Computed values of volume per atom and band gap for crystals that contain indium

Calculations with HSE06 in VASP 6.6.1 were carried out for 11 crystals that contain indium, and the resulting volume per atom and band gap are tabulated below.

| crystal | structure | volume per atom (Å³) | band gap (eV) |
|---|---|---|---|
| Sc3In3WO12 | R3 | 11.9 | 4.5 |
| VInO4 | P2/c | 10.9 | 3.1 |
| Nb6AlIn | Pm-3 | 17.7 | 0.0 |
| Al3Ga2InAs6 | P3m1 | 23.7 | 1.2 |
| InO | I4/mmm | 18.2 | 1.6 |
| In2CuBiSe2 | I-4m2 | 29.0 | 0.0 |
| GaInAsP | Ima2 | 24.3 | 1.1 |
| Al5InN6 | P3m1 | 11.2 | 2.7 |
| In3CuP2Te2 | P-4m2 | 28.0 | 0.8 |
| AlInTe2 | I4/mcm | 30.9 | 0.3 |
| Al3Ga2InN6 | P3m1 | 11.5 | 2.6 |

On the whole, a larger volume per atom is accompanied by a smaller band gap, though some exceptions occur. Exceptions do occur. For GaInAsP, a volume per atom of 24.3 Å³ is found together with a band gap of 1.1 eV, and for Nb6AlIn, a volume per atom of 17.7 Å³ together with a band gap of 0.0 eV. Thus GaInAsP has the larger volume per atom, but its band gap is larger.

Of the crystals listed, AlInTe2 has the largest volume per atom (30.9 Å³), while VInO4 has the smallest volume per atom (10.9 Å³). If the crystals that contain oxygen are taken separately, 3 in number, their mean volume per atom is found to be 13.7 Å³, compared with 22.0 Å³ for the remainder.

These calculations say nothing about whether each crystal can be made. Some of the crystals considered exist only on paper.